Here we collect the lattice parameter a and maximum zone-centre phonon frequency without LO shift of 19 crystals of the Cu3Au type. Every value was calculated with SevenNet-0, using SevenNet.

```json
[
  {"crystal": "ThPb3", "a (Å)": 4.9266, "max. phonon at Γ, no LO shift (cm⁻¹)": 73.0},
  {"crystal": "TaCd3", "a (Å)": 4.3164, "max. phonon at Γ, no LO shift (cm⁻¹)": 146.9},
  {"crystal": "ThRh3", "a (Å)": 4.1398, "max. phonon at Γ, no LO shift (cm⁻¹)": 164.6},
  {"crystal": "TiPt3", "a (Å)": 3.9531, "max. phonon at Γ, no LO shift (cm⁻¹)": 130.1},
  {"crystal": "Ti3Mn", "a (Å)": 3.9414, "max. phonon at Γ, no LO shift (cm⁻¹)": 190.2},
  {"crystal": "AlPt3", "a (Å)": 3.9244, "max. phonon at Γ, no LO shift (cm⁻¹)": 150.1},
  {"crystal": "CrPt3", "a (Å)": 3.9201, "max. phonon at Γ, no LO shift (cm⁻¹)": 136.3},
  {"crystal": "TaRu3", "a (Å)": 3.9057, "max. phonon at Γ, no LO shift (cm⁻¹)": 144.1},
  {"crystal": "TiIr3", "a (Å)": 3.8771, "max. phonon at Γ, no LO shift (cm⁻¹)": 167.6},
  {"crystal": "CrRh3", "a (Å)": 3.8095, "max. phonon at Γ, no LO shift (cm⁻¹)": 218.1},
  {"crystal": "Fe3Pd", "a (Å)": 3.7327, "max. phonon at Γ, no LO shift (cm⁻¹)": 222.8},
  {"crystal": "Ni3Sb", "a (Å)": 3.7238, "max. phonon at Γ, no LO shift (cm⁻¹)": 196.4},
  {"crystal": "Cu3Pt", "a (Å)": 3.7187, "max. phonon at Γ, no LO shift (cm⁻¹)": 215.1},
  {"crystal": "NbCo3", "a (Å)": 3.6496, "max. phonon at Γ, no LO shift (cm⁻¹)": 206.1},
  {"crystal": "Ni3Pt", "a (Å)": 3.6482, "max. phonon at Γ, no LO shift (cm⁻¹)": 230.8},
  {"crystal": "TiNi3", "a (Å)": 3.6069, "max. phonon at Γ, no LO shift (cm⁻¹)": 254.0},
  {"crystal": "TiCo3", "a (Å)": 3.6005, "max. phonon at Γ, no LO shift (cm⁻¹)": 245.7},
  {"crystal": "Co3Mo", "a (Å)": 3.5969, "max. phonon at Γ, no LO shift (cm⁻¹)": 226.2},
  {"crystal": "Ni3Ge", "a (Å)": 3.5657, "max. phonon at Γ, no LO shift (cm⁻¹)": 228.7}
]
```

A higher maximum zone-centre phonon frequency without LO shift mostly goes with a smaller lattice parameter a in this table, although the trend is not strict. Not all crystals follow this pattern. The maximum zone-centre phonon frequency without LO shift is higher for ThRh3 (164.6 cm⁻¹) than for CrPt3 (136.3 cm⁻¹), whereas the lattice parameter a of ThRh3 (4.1398 Å) is larger than that of CrPt3 (3.9201 Å).